## Calculated densities of states near the Fermi level of crystals that contain carbon

This table gathers calculated values of densities of states near the Fermi level for 8 crystals that contain carbon. The calculations used vdW-DF3-opt2 and were run in Quantum ESPRESSO. The mean atomic mass is not a calculated result but follows directly from the formula.

| crystal | structure | DOS within 0.2 eV of the Fermi level (states/eV per atom) | mean atomic mass (u) |
|---|---|---|---|
| Hf4CN3 | Cmmm | 0.3 | 96.0 |
| Nb3C2 | P-3m1 | 0.6 | 60.5 |
| Zr3C2 | P-3m1 | 0.5 | 59.5 |
| Zr4CN3 | Cmmm | 0.3 | 52.4 |
| TiNb2GeC4 | P3m1 | 0.5 | 44.3 |
| Ti3C2 | P-3m1 | 0.6 | 33.5 |
| Ti4CN3 | Cmmm | 0.4 | 30.7 |
| Si5C | I-4m2 | 0.0 | 25.4 |

Here the mean atomic mass and the density of states near the Fermi level appear largely unrelated.